### Calculated formation energies for crystals that contain selenium

This table collects calculated formation energies for 13 crystals that contain selenium. The method throughout is r2SCAN, and the program is VASP 6.6.1. The mean atomic mass is given from the formula of each crystal. No calculation of the structure enters it.

\begin{tabular}{lrr}
\hline
crystal & mean atomic mass (u) & formation energy (eV/atom) \\
\hline
K3NaSe2O8 (P-3m1) & 30 & -1.565 \\
Mg5Se2S3 (Cm) & 38 & -1.575 \\
Ca2Mg4Se3S3 (P2/c) & 43 & -1.809 \\
Ca5Se4S (Immm) & 55 & -2.342 \\
MgAlGaSe4 (R3m) & 62 & -0.908 \\
Mg2ZnCdSe4 (P4/mmm) & 68 & -0.993 \\
Sn2SeS3 (R-3m) & 69 & -0.474 \\
Zn2Cu4SiGeSe8 (Amm2) & 70 & -0.462 \\
NaLiSb2Se4 (Pmm2) & 74 & -0.703 \\
AlInSe2 (P4/mmm) & 75 & -0.439 \\
MgCd4Se5 (I-4m2) & 87 & -0.894 \\
HfSnSe4 (Cm) & 102 & -0.748 \\
Pt2Te3Se (Pm) & 142 & -0.429 \\
\hline
\end{tabular}

The highest formation energy in the table belongs to Pt2Te3Se (-0.429 eV/atom). The lowest formation energy belongs to Ca5Se4S (-2.342 eV/atom). Broadly, the mean atomic mass follows the formation energy: a higher formation energy mostly goes with a higher mean atomic mass. Compare K3NaSe2O8 with Ca5Se4S: the formation energy of K3NaSe2O8 is higher (-1.565 eV/atom against -2.342 eV/atom), while its mean atomic mass is lower (30 u against 55 u). This runs against the tendency. The same departure from the tendency also appears for Sn2SeS3 and MgCd4Se5: the formation energy of Sn2SeS3 is higher (-0.474 eV/atom versus -0.894 eV/atom), but its mean atomic mass is lower, at 69 u compared with 87 u. For the 4 crystals that contain sulfur, the mean formation energy comes to -1.550 eV/atom. The remaining crystals give a mean of -0.793 eV/atom.